The table lists 10 cobalt-doped crystals. For each, it gives the maximum atomic spin moment and change in volume per atom. All values were calculated with r2SCAN in VASP.

| crystal | crystal structure | defect | max. spin moment of an atom (μB) | change in volume (%) |
|---|---|---|---|---|
| Si7Ge | P-4m2 | Co-doped, cell of 32 atoms | 0.9 | -1.010 |
| Si7Sn | I-42m | Co-doped, cell of 32 atoms | 1.0 | -1.016 |
| Hg2Pt | P4/mmm | Co-doped, cell of 24 atoms | 1.7 | -1.128 |
| Be2GaCuSe4 | I-42m | Co-doped, cell of 32 atoms | 1.9 | -0.004 |
| Ag3Pt | Cu3Au type | Co-doped, cell of 32 atoms | 2.0 | -0.512 |
| PtIr7 | Cmmm | Co-doped, cell of 32 atoms | 2.0 | -0.770 |
| CuBC4N4 | P-43m | Co-doped, cell of 40 atoms | 2.1 | -0.348 |
| ZnO | zinc blende | Co-doped, cell of 32 atoms | 2.6 | -0.066 |
| MgCO3 | R-3c | Co-doped, cell of 40 atoms | 2.7 | 0.044 |
| LiBO2 | I-42d | Co-doped, cell of 32 atoms | 2.9 | 6.200 |

There is a trend here. Where the maximum atomic spin moment is larger, the change in volume per atom is mostly larger as well. Not every pair fits. Co-doped Hg2Pt has the larger maximum atomic spin moment, 1.7 μB compared with 0.9 μB for Co-doped Si7Ge. Its change in volume per atom, -1.128 %, is smaller than the -1.010 % of Co-doped Si7Ge. Consider the crystals that contain oxygen. There are 3 of them. On average their change in volume per atom is 2.059 %, against -0.684 % for the others.